Minimum direct gap and surface energy for films that contain boron

This data set lists the minimum direct gap and surface energy of 12 films that contain boron. All values were calculated with PBEsol in VASP 6.6.1.

\begin{tabular}{lrrrr}
\hline
crystal & crystal structure & film & minimum direct gap (eV) & surface energy (J/m²) \\
\hline
AlBN2(010) & Cm & 5.3 Å & 1.974 & 1.945 \\
BAs(110) & zinc blende & 16.9 Å & 1.440 & 1.695 \\
AlBPN(11-20) & R3m & 6.3 Å & 1.610 & 1.634 \\
AlB2PN2(100) & Imm2 & 5.1 Å & 0.868 & 1.458 \\
AlB2N3(11-20) & P3m1 & 8.2 Å & 2.453 & 1.324 \\
BSbO4(100) & I-4 & 4.8 Å & 3.355 & 1.063 \\
B3BiSbAs(11-20) & P3m1 & 3.7 Å & 1.167 & 0.867 \\
GaBN2(11-20) & P3m1 & 7.2 Å & 2.106 & 0.742 \\
Al2BAs3(11-20) & P3m1 & 9.5 Å & 0.732 & 0.602 \\
In2BSb3(100) & Imm2 & 4.2 Å & 1.096 & 0.392 \\
InBAs2(11-20) & P3m1 & 7.5 Å & 0.794 & 0.132 \\
TlBS3(010) & P2\_1/c & 11.8 Å & 1.992 & 0.082 \\
\hline
\end{tabular}

Across the set, surface energy ranges from 0.082 J/m² for TlBS3(010) to 1.945 J/m² for AlBN2(010). There is no discernible trend connecting surface energy with minimum direct gap in this set.